**Table of maximum shift of a host atom and defect formation energy for hydrogen interstitials**

Each of the 7 hydrogen interstitials below is given with its maximum shift of a host atom and defect formation energy. These were calculated with MACE-MPA-0 in MACE.

```
crystal    crystal structure                                                                      defect  max. shift of a host atom (Å)  defect formation energy (eV)
Zr3HfO8                I-42m                                            H interstitial, cell of 25 atoms                           0.48                           0.7
CaTl               CsCl type                                            H interstitial, cell of 33 atoms                           0.32                           0.3
TiNbRu2O8               Cmmm                                            H interstitial, cell of 25 atoms                           0.32                          −0.7
MgIn2O4               spinel                                            H interstitial, cell of 29 atoms                           0.30                           0.6
Ba2TiNbO6             P4/mmm                                            H interstitial, cell of 31 atoms                           0.15                           0.9
AlNi                    R-3m  H interstitial, +1.6% biaxial strain in the (0001) plane, cell of 33 atoms                           0.07                           0.2
YB2                   P6/mmm                                            H interstitial, cell of 25 atoms                           0.05                           0.2
```

Knowing the defect formation energy of a crystal here says little about its maximum shift of a host atom. The defect formation energy ranges from −0.7 eV for the H interstitial in TiNbRu2O8 to 0.9 eV for the H interstitial in Ba2TiNbO6. The defects are neutral. Their energies are for atoms exchanged with the pure elements.